**Calculated net spin moment per atom, magnetocrystalline anisotropy energy and density of states near the Fermi level across crystals that contain aluminium**

The table lists 17 crystals that contain aluminium. For each one it gives the net spin moment per atom, magnetocrystalline anisotropy energy and density of states near the Fermi level. All values were calculated with PBEsol in VASP.

| crystal | net moment per atom (μB) | magnetic anisotropy, positive for an easy axis (meV/atom) | DOS within 0.2 eV of the Fermi level (states/eV per atom) |
|---|---|---|---|
| Mn4Al5Ni (P4/mmm) | 0.873 | 0.123 | 0.5 |
| Mn4Al5Co (P4/mmm) | 0.890 | 0.122 | 0.5 |
| Mn2Al3Co (P4/mmm) | 0.751 | 0.108 | 0.5 |
| Al2Fe4Co (R-3m) | 1.077 | 0.090 | 0.9 |
| Mn4Al5Fe (P4/mmm) | 0.833 | 0.077 | 0.7 |
| Ti2Al5Co (P4/mmm) | 0.111 | 0.006 | 0.6 |
| AlCo3 (Cu3Au type) | 0.943 | 0.000 | 1.6 |
| MnAlCo2 (Heusler) | 1.003 | 0.000 | 0.5 |
| Ti2MnAl2FeNi2 (P-4m2) | 0.067 | −0.001 | 0.5 |
| Al3Co4Ge (Pmmm) | 0.171 | −0.001 | 0.5 |
| Ti2MnAl2FePd2 (P-4m2) | 0.105 | −0.002 | 0.4 |
| Al3Fe5 (Cmmm) | 0.419 | −0.015 | 1.0 |
| AlFe7 (I4/mmm) | 1.751 | −0.021 | 1.1 |
| Ti2MnAl2FePt2 (P-4m2) | 0.123 | −0.053 | 0.3 |
| MnAlNiRh (Pmmm) | 1.097 | −0.092 | 0.4 |
| Mn3Al (P6_3/mmc) | 0.777 | −0.157 | 1.6 |
| MnAlNiIr (Pmmm) | 1.088 | −0.930 | 0.4 |

There is no obvious pattern between the density of states near the Fermi level and the magnetocrystalline anisotropy energy in these data. The magnetocrystalline anisotropy energy drops steadily in the series Ti2MnAl2FeNi2 −0.001 meV/atom, Ti2MnAl2FePd2 −0.002 meV/atom, Ti2MnAl2FePt2 −0.053 meV/atom. Each step replaces one element with the next one down the same group. Mn4Al5Ni has the highest magnetocrystalline anisotropy energy in the table, at 0.123 meV/atom. MnAlNiIr has the lowest, at −0.930 meV/atom.